## Computed maximum shift of a host atom and outward shift of the neighbours for a set of point defects in crystals that contain fluorine

Here the maximum shift of a host atom and outward shift of the neighbours of 7 point defects in crystals that contain fluorine are shown. Each value was calculated in SevenNet, with SevenNet-0+D3(BJ) as the method.

| crystal | crystal structure | defect | max. shift of a host atom (Å) | mean outward shift of neighbours (Å) |
|---|---|---|---|---|
| RbBe2BO3F2 | R32 | Be vacancy, cell of 35 atoms | 0.41 | 0.19 |
| VF2 | P4_2/mnm | V vacancy, cell of 23 atoms | 0.19 | 0.15 |
| Mg3ZnF8 | Pmmm | Mg vacancy (site 3 of 3), cell of 35 atoms | 0.18 | 0.16 |
| Li2MnF6 | P4_2/mnm | Li vacancy, cell of 35 atoms | 0.15 | 0.04 |
| CsF | rock salt | F vacancy, cell of 31 atoms | 0.14 | 0.14 |
| KMgF3 | cubic perovskite | F vacancy, cell of 39 atoms | 0.10 | 0.10 |
| CaF2 | fluorite | F vacancy, cell of 23 atoms | 0.04 | 0.03 |

The largest outward shift of the neighbours in the table is found for the Be vacancy in RbBe2BO3F2 (0.19 Å), and the smallest outward shift of the neighbours for the F vacancy in CaF2 (0.03 Å). It can be seen that maximum shift of a host atom and outward shift of the neighbours mostly rise together: the crystals with a larger maximum shift of a host atom usually have a larger outward shift of the neighbours. Not all crystals follow the trend, as the V vacancy in VF2 and the Mg vacancy in Mg3ZnF8 show. The maximum shift of a host atom is larger for the V vacancy in VF2 (0.19 Å versus 0.18 Å), but the outward shift of the neighbours of the V vacancy in VF2, 0.15 Å, is smaller than that of the Mg vacancy in Mg3ZnF8, 0.16 Å.